# Computed density, formation energy and lattice parameter a in crystals of space group I-4m2 that contain carbon

Shown below are 15 crystals of space group I-4m2 that contain carbon with their density, formation energy and lattice parameter a. All values were calculated with PBEsol using the unnamed plane-wave code. Whether every one of these crystals can actually be made is not something these calculations reveal. Some are known only on paper.

| crystal | density (g/cm³) | formation energy (eV/atom) | a (Å) |
|---|---|---|---|
| Zr4CN2 | 6.926 | −1.3929 | 4.577 |
| TaNbCN | 11.601 | −0.9016 | 4.411 |
| ZrTi2WC4 | 8.197 | −0.6965 | 4.397 |
| TiWC | 10.681 | −0.4238 | 4.223 |
| NbVC | 6.830 | −0.3624 | 4.235 |
| VWC | 11.753 | −0.2290 | 4.165 |
| TiSi4C5 | 3.374 | −0.1698 | 3.116 |
| HfSi4C5 | 5.142 | −0.1239 | 3.161 |
| NbSi4C5 | 3.979 | −0.0439 | 3.120 |
| Si5C | 2.583 | 0.2258 | 3.567 |
| SiC | 3.162 | 0.3857 | 2.952 |
| Si2Ge2SnC | 4.888 | 0.4039 | 3.671 |
| Ge4C | 5.619 | 0.4213 | 3.697 |
| GeC | 5.750 | 0.8704 | 3.202 |
| SnC | 6.602 | 1.2366 | 3.486 |

There is a tendency for the formation energy to be lower where the lattice parameter a is larger. Ge4C and TiSi4C5 go against this tendency. The lattice parameter a of Ge4C is larger (3.697 Å against 3.116 Å), while its formation energy is higher: 0.4213 eV/atom against −0.1698 eV/atom.

The same holds for Si2Ge2SnC and HfSi4C5: although Si2Ge2SnC has a larger lattice parameter a, 3.671 Å compared with 3.161 Å, its formation energy (0.4039 eV/atom) is higher than that of HfSi4C5 (−0.1239 eV/atom). On average, the formation energy is 0.5652 eV/atom for the 3 crystals that contain germanium and −0.2080 eV/atom for the rest. The series SiC 0.3857 eV/atom, GeC 0.8704 eV/atom, SnC 1.2366 eV/atom differs only in one element, taken from successive rows of the same group. The formation energy rises with each step.